Using PBE as implemented in SIESTA, we obtain the net spin moment per atom and work function of 11 films with (11-20) faces, shown in the table. The structures come from a prior relaxation with PBEsol.

```
crystal,crystal structure,film,net moment per atom (μB),work function (eV)
AlCo(11-20),WC type,6.8 Å,0.393,3.956
MnNiSb2(11-20),–,"8 Å, Ni at the surface",0.602,4.600
CoNiCu(11-20),P3m1,6.2 Å,0.810,4.080
CoCu(11-20),WC type,4.9 Å,0.869,4.122
CoAg(11-20),WC type,9.3 Å,0.875,3.963
TiCrSe2(11-20),P-3m1,3.6 Å,0.969,4.179
FeCu(11-20),R-3m,8.7 Å,1.349,4.003
CoRh(11-20),WC type,5.2 Å,1.474,4.236
MnSb(11-20),NiAs type,4.0 Å,1.493,4.373
FePd(11-20),R-3m,5.3 Å,1.661,4.210
FeNi(11-20),R-3m,3.7 Å,1.783,3.794
```

The work function ranges from 3.794 eV for FeNi(11-20) to 4.600 eV for MnNiSb2(11-20). We find no clear connection between the work function and the net spin moment per atom of these crystals. TiCrSe2(11-20) and FePd(11-20) have nearly the same work function (4.179 eV and 4.210 eV), but their net spin moment per atom differs clearly (0.969 μB against 1.661 μB).